Table of volume per atom and minimum direct gap for crystals of space group P4/mmm

I used Quantum ESPRESSO with RPBE to calculate the volume per atom and minimum direct gap of 6 crystals of space group P4/mmm. The table collects the results.

| crystal | volume per atom (Å³) | minimum direct gap (eV) |
|---|---|---|
| ScInN2 | 12.5 | 0.7 |
| YScN2 | 13.5 | 0.2 |
| TiSnPb2O6 | 13.6 | 1.9 |
| HfTiPb2O6 | 13.8 | 1.7 |
| ZrTiPb2O6 | 13.9 | 1.8 |
| Li2IBr | 25.8 | 4.4 |

The minimum direct gap ranges from 0.2 eV for YScN2 to 4.4 eV for Li2IBr. Where the volume per atom is larger, the minimum direct gap tends to be larger too. One deviation concerns YScN2 and ScInN2: with 13.5 Å³ against 12.5 Å³, YScN2 has the larger volume per atom, yet its minimum direct gap, 0.2 eV, is smaller than the 0.7 eV of ScInN2. The minimum direct gap of YScN2 is 0.2 eV and that of TiSnPb2O6 is 1.9 eV, although the volume per atom of the two hardly differs (13.5 Å³ and 13.6 Å³).